**Table of maximum shift of a host atom and outward shift of the neighbours for point defects in crystals that contain gallium**

This table holds 7 point defects in crystals that contain gallium. For each one it gives the maximum shift of a host atom and outward shift of the neighbours, as calculated with PBEsol in VASP.

\begin{tabular}{lrrrr}
\hline
crystal & crystal structure & defect & max. shift of a host atom (Å) & mean outward shift of neighbours (Å) \\
\hline
Ga5As3N2 & Imm2 & Ga vacancy (next to 4 As), cell of 29 atoms & 0.488 & -0.42 \\
Al3Ga2Sb4As & R3m & Al vacancy (site 1 of 3), cell of 29 atoms & 0.415 & -0.39 \\
AlGa2Sb3 & Pm & Al vacancy (site 2 of 2), cell of 23 atoms & 0.378 & -0.31 \\
GaAlSb2 & Cm & Al-on-Sb antisite (next to 1 Al and 3 Ga), −1\% biaxial strain in the (11-20) plane, cell of 32 atoms & 0.155 & -0.13 \\
AlGa3O6 & Cm & Al-on-Ga antisite (site 1 of 3), cell of 30 atoms & 0.081 & -0.06 \\
Al6Ga & C2/m & Al vacancy (next to 12 Al), cell of 34 atoms & 0.058 & -0.05 \\
Al2Ga2Sb3P & Amm2 & Ga-on-Al antisite (next to 2 P and 2 Sb), cell of 32 atoms & 0.016 & 0.00 \\
\hline
\end{tabular}

The order by maximum shift of a host atom is the exact reverse of the order by outward shift of the neighbours. The maximum shift of a host atom ranges from 0.016 Å for the Ga-on-Al antisite in Al2Ga2Sb3P to 0.488 Å for the Ga vacancy in Ga5As3N2.